**Minimum direct gaps of crystals of two elements**

Here we give the minimum direct gaps for 15 crystals of two elements. These are calculated values, obtained with TASK in GPAW. The structures were not relaxed with the method used for these calculations. They come from an earlier relaxation with HSE06+D3. The mean atomic mass column needs no calculation, since it is fixed by the formula of each crystal.

```
crystal  structure  mean atomic mass (u)  minimum direct gap (eV)
InSe      P6_3/mmc                    97                    1.651
Sb2Se3        Pnma                    96                    1.673
MoSe2          R3m                    85                    1.743
AsCl5         C2/m                    42                    1.894
ZrS3        P2_1/m                    47                    1.943
MoS2      P6_3/mmc                    53                    1.944
Te2C        rutile                    89                    1.982
WS2            R3m                    83                    2.160
GaSe           R3m                    74                    2.315
GaSe         P-6m2                    74                    2.328
SnS2     CdI2 type                    61                    2.759
GaS           R-3m                    51                    3.030
SeC           Pnma                    45                    3.725
CS2         rutile                    25                    3.963
CO2       P4_2/mnm                    15                    9.761
```

The minimum direct gap ranges from 1.651 eV for InSe to 9.761 eV for CO2. Sorting the table by minimum direct gap shows the mean atomic mass mostly decreasing as the minimum direct gap increases. GaSe (P-6m2) goes against the trend when set beside AsCl5. Its minimum direct gap is larger, 2.328 eV against 1.894 eV, while its mean atomic mass is higher, 74 u against 42 u. Although the minimum direct gap of MoS2 (1.944 eV) is close to that of Te2C (1.982 eV), their mean atomic mass differs clearly, at 53 u and 89 u.